## Calculated density of states near the Fermi level and mean nearest-neighbour distance of crystals that contain niobium

The table below gives the calculated density of states near the Fermi level and mean nearest-neighbour distance of 11 crystals that contain niobium, obtained with r2SCAN in VASP. The mean atomic mass follows from the formula alone and needs no calculation.

| crystal | structure | DOS within 0.2 eV of the Fermi level (states/eV per atom) | mean atomic mass (u) | mean nearest-neighbour distance (Å) |
|---|---|---|---|---|
| TiNbPb2O6 | Pmm2 | 0.3 | 65.12 | 2.10 |
| NbBrN | Pmn2_1 | 0.4 | 62.27 | 2.13 |
| SrLaNb2O6 | I-42m | 0.4 | 50.83 | 2.16 |
| ZrNb2MoN4 | Cm | 0.3 | 53.63 | 2.21 |
| Ti4Nb2CN | P-3m1 | 0.9 | 50.41 | 2.32 |
| TiNbSi4 | F222 | 0.2 | 42.19 | 2.54 |
| TiTaNbSi3 | I4mm | 0.6 | 67.66 | 2.54 |
| NbRu2Mo | P4mm | 1.1 | 97.75 | 2.59 |
| Nb2Co3Ru3 | P-4m2 | 1.0 | 83.23 | 2.62 |
| Ti2NbAl6 | C222 | 1.0 | 38.95 | 2.71 |
| Ta7Nb | Im-3m | 1.3 | 169.94 | 2.87 |

Ta7Nb has the highest density of states near the Fermi level in the table (1.3 states/eV per atom), and TiNbSi4 the lowest density of states near the Fermi level (0.2 states/eV per atom). In most cases a crystal with a larger mean nearest-neighbour distance also has a higher density of states near the Fermi level. Compare TiNbSi4 and NbBrN: 2.54 Å against 2.13 Å for the mean nearest-neighbour distance, but 0.2 states/eV per atom against 0.4 states/eV per atom for the density of states near the Fermi level, so the density of states near the Fermi level of TiNbSi4 is lower despite its larger mean nearest-neighbour distance.